Below are PBE values of distance to the site's neighbours and change in volume per atom for 14 selenium-doped crystals that contain arsenic, all calculated with GPAW 26.7.0.

| crystal | crystal structure | defect | mean distance to neighbours (Å) | change in volume (%) |
|---|---|---|---|---|
| AlIn2AsP2 | P3m1 | Se-doped, cell of 24 atoms | 2.702 | 2.44 |
| AlTlAsP | Pmm2 | Se-doped, cell of 32 atoms | 2.718 | 1.82 |
| Ga3Sb2As | P3m1 | Se-doped, cell of 24 atoms | 2.664 | 1.59 |
| Al2GaIn2As5 | R3m | Se-doped, cell of 30 atoms | 2.684 | 1.28 |
| Al4InAs2P3 | R3m | Se-doped, cell of 30 atoms | 2.584 | 1.07 |
| Al4SbAsP2 | P-42m | Se-doped, cell of 32 atoms | 2.589 | 0.69 |
| CsCu4As3 | P4/mmm | Se-doped, cell of 32 atoms | 2.601 | 0.64 |
| Al4In3As3P4 | R3m | Se-doped, cell of 42 atoms | 2.586 | 0.61 |
| Al2AsP | R3m | Se-doped, cell of 28 atoms | 2.574 | 0.54 |
| AlGaSbAs | R3m | Se-doped, +2% biaxial strain in the (0001) plane, cell of 28 atoms | 2.674 | 0.50 |
| AlAs | zinc blende | Se-doped, cell of 32 atoms | 2.588 | -0.01 |
| GaInSbAs | P3m1 | Se-doped, cell of 36 atoms | 2.713 | -0.23 |
| Al2In4Sb5As | P3m1 | Se-doped, cell of 36 atoms | 2.741 | -0.24 |
| Al3AsP2 | Cm | Se-doped, cell of 24 atoms | 2.547 | -0.38 |

Knowing the change in volume per atom of a crystal here says little about its distance to the site's neighbours. Se-doped Al3AsP2 sits at the bottom of the change in volume per atom range with -0.38 %, and Se-doped AlIn2AsP2 at the top with 2.44 %.